Crystals that contain nitrogen: band gaps

The table lists band gaps for 7 crystals that contain nitrogen, calculated with HSE06 in VASP. Structural relaxation preceded these calculations and was done with r2SCAN. The mean atomic mass is derived from the formula rather than computed.

| crystal | structure | band gap (eV) | mean atomic mass (u) |
|---|---|---|---|
| Ga2PN | Pmc2_1 | 1.1 | 46.11 |
| Hf3GaN2 | Immm | 0.0 | 105.53 |
| Al2In3AsN4 | R3m | 0.0 | 52.94 |
| B3P2N | Imm2 | 1.5 | 18.06 |
| ScAl5N6 | P3m1 | 4.3 | 21.99 |
| YSc5N6 | P-3m1 | 0.9 | 33.14 |
| Al5InN6 | C2/m | 4.7 | 27.81 |

In most cases, the band gap decreases as the mean atomic mass increases. Al5InN6 departs from this. Its mean atomic mass is higher than that of B3P2N (27.81 u against 18.06 u), yet its band gap is larger (4.7 eV against 1.5 eV).